The table below lists the mean nearest-neighbour distance, shear modulus and elastic constant C11 of 6 crystals that contain silver. All values were calculated with PBEsol in VASP.

\begin{tabular}{lrrrr}
\hline
crystal & structure & mean nearest-neighbour distance (Å) & shear modulus (GPa) & C11 (GPa) \\
\hline
AlCuAg & half-Heusler & 2.52 & 8.88 & 115.39 \\
Li2AgGe & F-43m & 2.68 & 32.98 & 77.45 \\
BeAg2PbS4 & I-42m & 2.26 & 17.14 & 75.97 \\
InAgS2 & I-42d & 2.49 & 16.27 & 75.47 \\
KAgO & I4/mmm & 2.25 & 14.07 & 58.92 \\
CuAgBrCl & P3m1 & 2.38 & 6.67 & 48.02 \\
\hline
\end{tabular}

The mean nearest-neighbour distance and the elastic constant C11 tend to go together here. Where the mean nearest-neighbour distance is larger, the elastic constant C11 is mostly higher as well. One exception is Li2AgGe. Its mean nearest-neighbour distance is larger than that of AlCuAg (2.68 Å against 2.52 Å), yet its elastic constant C11 is lower (77.45 GPa against 115.39 GPa).